This table holds longitudinal speed of sound, Young's modulus and elastic constant C33 of 10 crystals that contain barium. Each value is an r2SCAN result from the unnamed code.

| crystal | structure | longitudinal speed of sound (km/s) | Young's modulus (GPa) | C33 (GPa) |
|---|---|---|---|---|
| BaClF | P4/nmm | 4.05 | 54 | 65.37 |
| BaSrAsCl | P4/mmm | 3.98 | 57 | 102.65 |
| BaSrPCl | P4/mmm | 4.34 | 61 | 110.82 |
| BaCa3Sb2O | I4mm | 4.15 | 64 | 41.91 |
| BaSrMn2F12 | R-3m | 4.72 | 73 | 137.96 |
| BaCu2S2 | I4/mmm | 4.49 | 84 | 121.06 |
| BaAlGe | P-6m2 | 4.61 | 89 | 75.76 |
| BaSr2MgGe2O8 | P-3m1 | 5.92 | 153 | 269.35 |
| Ba2ZrHfO6 | P4/mmm | 6.52 | 260 | 329.08 |
| Ba2ZrTiO6 | P4/mmm | 7.15 | 267 | 319.16 |

Of all entries, Ba2ZrTiO6 shows the highest Young's modulus (267 GPa) and BaClF the lowest (54 GPa). Longitudinal speed of sound and Young's modulus tend to rise together. A higher longitudinal speed of sound usually comes with a higher Young's modulus. Against the trend, BaClF has a higher longitudinal speed of sound than BaSrAsCl, 4.05 km/s against 3.98 km/s, and a Young's modulus that is lower, 54 GPa against 57 GPa. Of the crystals listed, 4 contain oxygen. For them the Young's modulus averages 186 GPa. The remaining crystals average 70 GPa.

Some of these crystals exist only on paper. Calculations like these cannot tell which of them can be made.